**Crystals of space group R3m, density of states near the Fermi level, density and net spin moment per atom**

Listed below are density of states near the Fermi level, density and net spin moment per atom of 9 crystals of space group R3m. All values were calculated with PBE using Quantum ESPRESSO. With PBE, volumes usually come out slightly too large and densities slightly too low.

\begin{tabular}{lrrr}
\hline
crystal & DOS within 0.2 eV of the Fermi level (states/eV per atom) & density (g/cm³) & net moment per atom (μB) \\
\hline
Mn2NiCuSb2 & 0.331 & 7.277 & 1.5 \\
TiV3O6 & 0.395 & 2.470 & 0.1 \\
AlInCuO4 & 0.414 & 5.557 & 0.1 \\
CoCu3N & 0.712 & 7.529 & 0.1 \\
CdNiSe2 & 0.822 & 5.690 & 0.3 \\
Fe3CoN & 1.175 & 7.314 & 1.4 \\
FeNi2Pt & 1.213 & 12.095 & 1.1 \\
CoNi2Pd & 1.335 & 9.616 & 0.9 \\
Ni2PdPt & 1.530 & 12.918 & 0.5 \\
\hline
\end{tabular}

Broadly, density rises with density of states near the Fermi level. The tendency fails for AlInCuO4 and Mn2NiCuSb2: density of states near the Fermi level 0.414 states/eV per atom against 0.331 states/eV per atom, density 5.557 g/cm³ against 7.277 g/cm³. The crystal with the higher density of states near the Fermi level, AlInCuO4, has the lower density. At the ends of the density of states near the Fermi level range stand Mn2NiCuSb2, with 0.331 states/eV per atom, and Ni2PdPt, with 1.530 states/eV per atom.